## The density and volume per atom of crystals of two elements from calculation

For 9 crystals of two elements, the density and volume per atom were computed with ABINIT using r2SCAN. The values are collected in the table below. Unlike the other columns, the mean atomic mass requires no calculation, since it is fixed by the formula.

| crystal | structure | mean atomic mass (u) | density (g/cm³) | volume per atom (Å³) |
|---|---|---|---|---|
| TiSi | Amm2 | 38.0 | 4.4 | 14.4 |
| TiNb | Cmmm | 70.4 | 6.7 | 17.5 |
| PtTe | R-3m | 161.3 | 11.2 | 23.8 |
| TlBr | CsCl type | 142.1 | 7.5 | 31.5 |
| CuAu | R-3m | 130.3 | 14.4 | 15.0 |
| TiSi2 | Immm | 34.7 | 4.1 | 14.0 |
| HgF2 | fluorite | 79.5 | 9.3 | 14.2 |
| MoS2 | P-3m1 | 53.4 | 4.7 | 18.9 |
| TiTe2 | CdI2 type | 101.0 | 6.1 | 27.3 |

A higher mean atomic mass generally goes along with a larger volume per atom in this table. Counter to this trend, the mean atomic mass of CuAu (130.3 u) is higher than that of MoS2 (53.4 u), and yet the volume per atom of CuAu (15.0 Å³) is smaller than that of MoS2 (18.9 Å³). Within this set, TlBr shows the largest volume per atom and TiSi2 the smallest.